### Table of distance to the site's neighbours and substitution energy for point defects in crystals that contain germanium

For 8 point defects in crystals that contain germanium, distance to the site's neighbours and substitution energy were calculated with PET-OMat-S in UPET and are given in the table.

```
crystal    crystal structure                             defect  mean distance to neighbours (Å)  substitution energy (eV)
Si3GeO8                 Cmmm         Ga-doped, cell of 24 atoms                           1.9447                     4.466
Si3Ge3N8                 P-6         In-doped, cell of 28 atoms                           2.0526                     2.589
SiGe4SnN8               C2/m         Ga-doped, cell of 28 atoms                           1.9835                     0.255
Si3Ge5                  P3m1         As-doped, cell of 72 atoms                           2.4997                     0.100
PtGeSe2S2                  –  Cl-doped, sheet, cell of 36 atoms                           2.6075                    -0.178
GeSb2Te4                   –  In-doped, sheet, cell of 28 atoms                           3.0795                    -0.460
MoGe2                 I4/mmm         Ti-doped, cell of 27 atoms                           2.7435                    -0.677
Ge3C                   P-4m2          B-doped, cell of 32 atoms                           2.1251                    -1.285
```

Where the distance to the site's neighbours was larger, the substitution energy was mostly lower. The comparison of Cl-doped PtGeSe2S2 with B-doped Ge3C ran the other way. With 2.6075 Å against 2.1251 Å, Cl-doped PtGeSe2S2 had the larger distance to the site's neighbours, yet its substitution energy of -0.178 eV was higher than the -1.285 eV of B-doped Ge3C. The distance to the site's neighbours was almost equal for Ga-doped Si3GeO8 and Ga-doped SiGe4SnN8, at 1.9447 Å and 1.9835 Å, while the substitution energy differed clearly, at 4.466 eV and 0.255 eV. In substitution energy, the table spanned -1.285 eV (B-doped Ge3C) to 4.466 eV (Ga-doped Si3GeO8). Of the crystals listed, 4 contain silicon. Their mean substitution energy was 1.853 eV, that of the others -0.650 eV. The defects are neutral, and their energies are for atoms exchanged with the pure elements.